**Calculated effective electron mass and minimum direct gap of crystals that contain magnesium**

The table lists the effective electron mass and minimum direct gap of 6 crystals that contain magnesium, which we calculate with rev-vdW-DF2 in CP2K. Before these calculations, r2SCAN relaxes all crystal structures. We take the mean atomic mass from the formula, not from the calculations.

```
crystal    structure  electron mass (mₑ)  mean atomic mass (u)  minimum direct gap (eV)
MgSc4ZnO8      F-43m                0.56                 28.39                    3.525
MgSO4           Cmcm                0.49                 20.06                    5.807
Mg4ZrSnO8       P2/m                0.41                 31.08                    3.570
Mg4SiGeO8       P3m1                0.40                 23.28                    3.999
MgZnSeS         P3m1                0.17                 50.18                    1.774
MgCd2HgS4      I-42m                0.14                 72.24                    1.075
```

The minimum direct gap is largest for MgSO4, at 5.807 eV, and smallest for MgCd2HgS4, at 1.075 eV. As a tendency, the table pairs a larger minimum direct gap with a lower mean atomic mass. Mg4ZrSnO8 and MgSc4ZnO8 go against this tendency: Mg4ZrSnO8 has the larger minimum direct gap (3.570 eV against 3.525 eV), yet its mean atomic mass is higher, 31.08 u against 28.39 u.

These calculations leave open whether every crystal here can be made. Some of them exist only on paper.